Using MACE with MACE-MPA-0, we calculated the transverse speed of sound, shear modulus and longitudinal speed of sound of 9 crystals of space group Pc. The table summarizes the values. No calculation was needed for the mean atomic mass, since it follows from the formula.

```
crystal,transverse speed of sound (km/s),shear modulus (GPa),mean atomic mass (u),longitudinal speed of sound (km/s)
Zn2SiGeN4,4.36,101,35.94,7.7
TaNbP2,3.68,122,83.95,6.5
Si3Ge3Sn2,2.64,31,67.45,4.9
Li2MgSnS4,2.54,17,35.64,4.7
GaInAsN,2.12,26,68.37,4.3
Ga2Cu2Te3S,2.02,22,85.17,3.8
Zn2SiGeSb4,1.88,18,89.81,3.8
HfVSe4,1.77,22,90.89,3.2
RbKSnI6,0.72,2,111.63,1.7
```

The highest transverse speed of sound in the table belongs to Zn2SiGeN4 (4.36 km/s), and the lowest belongs to RbKSnI6 (0.72 km/s). The longitudinal speed of sound and the transverse speed of sound mostly move in the same direction. A crystal with a higher longitudinal speed of sound usually also has a higher transverse speed of sound.